### Films with (100) faces: mean nearest-neighbour distance and surface energy

The table lists the mean nearest-neighbour distance and surface energy of 7 films with (100) faces, calculated with PBEsol+D3 in SIESTA 5.4.2.

| crystal | crystal structure | film | mean nearest-neighbour distance (Å) | surface energy (J/m²) |
|---|---|---|---|---|
| BaIF(100) | P4/nmm | 9.2 Å | 2.87 | 0.53 |
| HgCdTe2(100) | Pmn2_1 | 9.2 Å | 2.77 | 0.36 |
| Hg5TeSe4(100) | I-4m2 | 6.6 Å | 2.66 | 0.42 |
| CaCdF4(100) | Pmmn | 7.8 Å | 2.27 | 0.86 |
| K2Zn6O7(100) | P4_2/mnm | 10.8 Å | 2.01 | 1.13 |
| Zn2CdO3(100) | Cmc2_1 | 10.1 Å | 1.96 | 1.52 |
| MgF2(100) | rutile | 7.0 Å | 1.96 | 1.02 |

Crystals with a larger mean nearest-neighbour distance mostly have a lower surface energy. BaIF(100) and HgCdTe2(100) go against this tendency: BaIF(100) has the larger mean nearest-neighbour distance (2.87 Å against 2.77 Å), yet its surface energy is higher (0.53 J/m² against 0.36 J/m²).